This memo covers 15 films with (001) faces. For each, work function and density of states near the Fermi level were calculated with PBE, using GPAW.

```
crystal,crystal structure,film,work function (eV),DOS within 0.2 eV of the Fermi level (states/eV per atom)
VB(001),–,"9 Å, V at the surface",3.924,0.467
SrCaSi2(001),–,"8 Å, Sr at the surface",2.804,0.475
PdSbS(001),P2_13,6.3 Å,4.787,0.507
Cu3AgPt(001),–,"13 Å, Ag at the surface",4.332,0.413
Pd2SiGe(001),P2_1/m,18.9 Å,4.492,0.361
GaHg(001),P2_13,5.7 Å,4.286,0.383
TiSi(001),–,"10 Å, Si at the surface",4.079,0.871
AgAu2Pt2(001),–,"7 Å, Pt at the surface",5.178,0.727
VC(001),rock salt,8.3 Å,4.156,0.605
Ga2Co(001),P4/mmm,11.4 Å,4.172,0.678
Ni4PdSi5(001),–,"11 Å, Pd at the surface",4.662,0.370
Rh3Ge2Sb(001),–,"10 Å, Sb at the surface",4.580,0.506
ZrHfN2(001),I4_1/amd,6.8 Å,2.266,0.375
Hf2Au(001),I4/mmm,11.7 Å,4.020,1.493
Ti(001),fcc,12.3 Å,4.008,2.127
```

The density of states near the Fermi level of Ti(001) is the highest in the set (2.127 states/eV per atom). The density of states near the Fermi level of Pd2SiGe(001) is the lowest (0.361 states/eV per atom). There is no clear trend between the density of states near the Fermi level and the work function here.